## Calculated mean nearest-neighbour distance, density and formation energy for crystals that contain boron

I ran PBE calculations in VASP for 20 crystals that contain boron, and the table gives their mean nearest-neighbour distance, density and formation energy. The mean atomic mass is fixed by the formula of each crystal, so it is not an output of the calculations.

```
crystal             mean nearest-neighbour distance (Å)  density (g/cm³)  formation energy (eV/atom)  mean atomic mass (u)
Ni3OsB4 (Pm)                                      1.981            9.828                      -0.207                    51
FePdB (Cm)                                        2.139            8.926                      -0.066                    58
CoPdB2 (Pmn2_1)                                   1.981            8.424                      -0.176                    47
Co3B (P-3m1)                                      2.128            8.145                       0.043                    47
FeCoNi2B4 (Cm)                                    1.950            7.167                      -0.320                    34
CrMoB4 (P-6m2)                                    1.898            6.201                      -0.422                    32
CrMoB4 (R-3m)                                     1.898            6.200                      -0.425                    32
NbV2B3 (P-3m1)                                    2.181            5.899                      -0.461                    38
AlIn2BN4 (I-42m)                                  1.811            5.800                      -0.282                    40
CaZn5B2N6 (I4/mmm)                                1.759            4.867                      -0.110                    34
YAl2BSb4 (P3m1)                                   2.589            4.491                       0.082                    80
GaBPN (R3m)                                       1.780            4.330                      -0.423                    31
AlIn3BP5 (Cm)                                     2.286            4.101                      -0.182                    54
Al5Ga2BN8 (P3m1)                                  1.847            3.977                      -1.009                    25
B4SbN3 (Cm)                                       1.581            3.857                      -0.286                    26
Sc3GaB2N6 (Cm)                                    1.767            3.701                      -0.909                    26
MgTiB4 (Immm)                                     1.976            3.540                      -0.525                    19
CuBF4 (Cmcm)                                      1.502            2.999                      -2.190                    25
AlB4P5 (Cm)                                       2.013            2.808                      -0.316                    23
Sc2PbB2S7 (R32)                                   2.046            2.489                      -0.868                    45
```

Where the mean nearest-neighbour distance is larger, the mean atomic mass is mostly higher too. AlB4P5 does not follow this: its mean nearest-neighbour distance is larger than that of CaZn5B2N6 (2.013 Å against 1.759 Å), yet its mean atomic mass is lower (23 u against 34 u).